We report the electron affinity, band gap and ionisation energy of 9 films with (0001) faces. All values were obtained from PBE+D3(BJ) calculations performed with CP2K 2026.2. The crystal structures entering these calculations had been optimized with PBE.

```
crystal       crystal structure    film  electron affinity (eV)  band gap (eV)  ionisation energy (eV)
K2O(0001)                   P-3  18.1 Å                   1.059          0.752                    1.81
MgSiO3(0001)                R-3  18.3 Å                   0.825          4.473                    5.30
La2O3(0001)               P-3m1  18.5 Å                   1.586          3.957                    5.54
GaInO3(0001)                R-3  19.1 Å                   4.714          1.499                    6.21
Si3N4(0001)              P6_3/m   5.9 Å                   3.833          2.517                    6.35
Lu2O3(0001)               P-3m1   5.8 Å                   3.039          3.400                    6.44
In2O3(0001)                R-3c   7.4 Å                   5.155          1.502                    6.66
ZnSnO3(0001)                R-3  19.1 Å                   5.516          1.511                    7.03
SiO2(0001)               P3_221   5.5 Å                   4.487          3.905                    8.39
```

Of all entries, SiO2(0001) shows the highest ionisation energy, 8.39 eV, whereas the ionisation energy of K2O(0001), 1.81 eV, is the lowest. The ionisation energy generally follows the electron affinity, being higher in crystals whose electron affinity is larger. A counterexample is given by GaInO3(0001) and Lu2O3(0001). With an electron affinity of 4.714 eV, GaInO3(0001) exceeds Lu2O3(0001) (3.039 eV) in this respect, but its ionisation energy, 6.21 eV, is lower than the 6.44 eV found for Lu2O3(0001). A comparable exception arises for In2O3(0001) and SiO2(0001). The larger electron affinity belongs to In2O3(0001) (5.155 eV, compared with 4.487 eV for SiO2(0001)), but the ionisation energy of In2O3(0001), 6.66 eV, is lower than that of SiO2(0001), 8.39 eV.